# Calculated formation energy and mean nearest-neighbour distance of crystals that contain indium

This section collects formation energy and mean nearest-neighbour distance for 16 crystals that contain indium. All values are my own N12 results from VASP.

| crystal | formation energy (eV/atom) | mean nearest-neighbour distance (Å) |
|---|---|---|
| CaMgInAgSe4 (I-4) | -0.819 | 2.60 |
| In2Co (I4/mcm) | -0.087 | 2.66 |
| InCuSe2 (P3m1) | -0.319 | 2.47 |
| InNi2Cu (I4/mmm) | -0.156 | 2.59 |
| InCuPd2 (I4/mmm) | -0.460 | 2.73 |
| In6AsN5 (P31m) | 0.215 | 2.19 |
| Mg2InAgSe4 (I-42m) | -0.688 | 2.57 |
| In2Rh (I4/mcm) | -0.380 | 2.76 |
| Ga2In2Sb3As (Pmm2) | -0.100 | 2.65 |
| InNiCuPd (Pmmm) | -0.273 | 2.65 |
| AlGaInAs3 (P3m1) | -0.251 | 2.47 |
| In2Pt (I4/mcm) | -0.423 | 2.81 |
| AlGaInN3 (P3m1) | -0.402 | 1.94 |
| In2Ir (I4/mcm) | -0.193 | 2.78 |
| Ca2InAgSe4 (I-42m) | -0.948 | 2.66 |
| InSb (Pmna) | 0.091 | 2.99 |

I find the largest value of formation energy for In6AsN5, 0.215 eV/atom, and the smallest for Ca2InAgSe4, -0.948 eV/atom. Sorting by mean nearest-neighbour distance does not bring the formation energy into any clear order. In the series In2Co -0.087 eV/atom, In2Rh -0.380 eV/atom, In2Ir -0.193 eV/atom, the formation energy goes up at some steps and down at others. Taking only the 3 crystals that contain silver, the mean formation energy is -0.818 eV/atom, compared with -0.211 eV/atom for all other entries.